Bulk moduli for crystals of two elements

This table holds calculated bulk moduli for 10 crystals of two elements. The method is HSE06, and the program is the unnamed code. The mean atomic mass is derived from the formula alone.

```
crystal     structure  bulk modulus (GPa)  mean atomic mass (u)
LaSe        rock salt                  75                   109
PbF2         fluorite                  71                    82
TiCo        CsCl type                 204                    53
K2Te     antifluorite                  14                    69
Li2Te    antifluorite                  27                    47
AlSb      zinc blende                  56                    74
K2O      antifluorite                  31                    31
InN       zinc blende                 144                    64
RuAl        CsCl type                 226                    64
ZrN         rock salt                 273                    53
```

Sorting by mean atomic mass leaves the bulk modulus without a clear pattern. Averaged over the 3 crystals that have the antifluorite structure, the bulk modulus is 24 GPa. Over the remaining crystals it is 150 GPa.